Volume per atom and density of crystals of space group I-4m2 that contain oxygen

This entry lists 12 crystals of space group I-4m2 that contain oxygen together with their volume per atom and density, which I obtained from PET-OMat-S+D3(BJ) calculations in UPET. Mean atomic masses follow from the formulas and are given here only for comparison.

| crystal | volume per atom (Å³) | density (g/cm³) | mean atomic mass (u) |
|---|---|---|---|
| SiO2 | 21.226 | 1.567 | 20.03 |
| Ti2CO2 | 12.113 | 3.832 | 27.95 |
| NbAlO4 | 11.704 | 4.348 | 30.65 |
| ZrTiO4 | 12.932 | 4.346 | 33.85 |
| MgZn4O5 | 12.081 | 5.028 | 36.58 |
| NbGaO4 | 12.562 | 4.993 | 37.77 |
| ZrHfSi2O8 | 10.918 | 5.753 | 37.82 |
| LaYV2O8 | 14.397 | 4.399 | 38.14 |
| Li2TiPbO4 | 12.380 | 5.582 | 41.62 |
| NbInO4 | 14.325 | 5.250 | 45.29 |
| LiLaSb2O7 | 13.682 | 5.532 | 45.58 |
| Hf2TiSiO8 | 11.491 | 6.755 | 46.74 |

There is a tendency for the mean atomic mass to be higher in crystals whose density is higher, but it does not hold for every pair. An exception I find is ZrHfSi2O8, whose density (5.753 g/cm³) is higher than that of NbInO4 (5.250 g/cm³) while its mean atomic mass (37.82 u) is lower than that of NbInO4 (45.29 u). The lower density of NbInO4 compared with ZrHfSi2O8 is explained by the room its atoms take up, 14.325 Å³ per atom against 10.918 Å³. That more than makes up for their greater mass.

Some of these crystals exist only on paper, and calculations like these do not show which of them can be made.